Results for point defects in crystals that contain manganese: maximum atomic spin moment and gap between filled and empty levels

We report the maximum atomic spin moment and gap between filled and empty levels of 7 point defects in crystals that contain manganese. All values were computed with BLYP in SIESTA. Before computing these properties, we relaxed each structure with PBEsol.

```
crystal,crystal structure,defect,max. spin moment of an atom (μB),gap between filled and empty levels (eV)
MnCr2O4,I4_1md,"O vacancy (site 2 of 2), cell of 27 atoms",4.42,0.894
ZrTiMn2O6,R3,"O interstitial, cell of 41 atoms",4.42,0.000
RbMnSb,P4/nmm,"Zn-doped, −1.5% biaxial strain in the (001) plane, cell of 24 atoms",3.87,0.436
Mn2O3,Ia-3,"Cu interstitial, cell of 41 atoms",3.80,0.000
Li2MnF5,C2/c,"Pt-doped, cell of 32 atoms",3.55,0.975
MnSnO4,P2/m,"O vacancy (3-fold site), cell of 23 atoms",2.86,0.287
BaMnO3,P6_3/mmc,"Mn vacancy, cell of 39 atoms",2.51,0.000
```

We find no clear trend between the maximum atomic spin moment and the gap between filled and empty levels. Zn-doped RbMnSb and the Cu interstitial in Mn2O3 nearly match in maximum atomic spin moment (3.87 μB against 3.80 μB). In gap between filled and empty levels they differ clearly (0.436 eV against 0.000 eV).